The table lists the mean nearest-neighbour distance and bulk modulus of 7 crystals of space group Cm that contain tin, calculated with PBE in CP2K 2026.2.

\begin{tabular}{lrr}
\hline
crystal & mean nearest-neighbour distance (Å) & bulk modulus (GPa) \\
\hline
Cs2Sn4Br5Cl5 & 2.867 & 7 \\
Si3Ge3Sn2 & 2.465 & 58 \\
Si3GeSn4 & 2.532 & 50 \\
Si5GeSn2 & 2.467 & 64 \\
Si2Ge3Sn3 & 2.568 & 51 \\
SiSnPb & 2.727 & 39 \\
Si4Ge5Sn & 2.439 & 66 \\
\hline
\end{tabular}

The highest bulk modulus in the table belongs to Si4Ge5Sn, at 66 GPa, and the lowest bulk modulus to Cs2Sn4Br5Cl5, at 7 GPa. The mean nearest-neighbour distance mostly decreases as the bulk modulus increases, so a higher bulk modulus usually means a smaller mean nearest-neighbour distance. A departure from this pattern appears for Si5GeSn2 and Si3Ge3Sn2. The bulk modulus is higher for Si5GeSn2 (64 GPa) than for Si3Ge3Sn2 (58 GPa), yet the mean nearest-neighbour distance is larger for Si5GeSn2 (2.467 Å) than for Si3Ge3Sn2 (2.465 Å).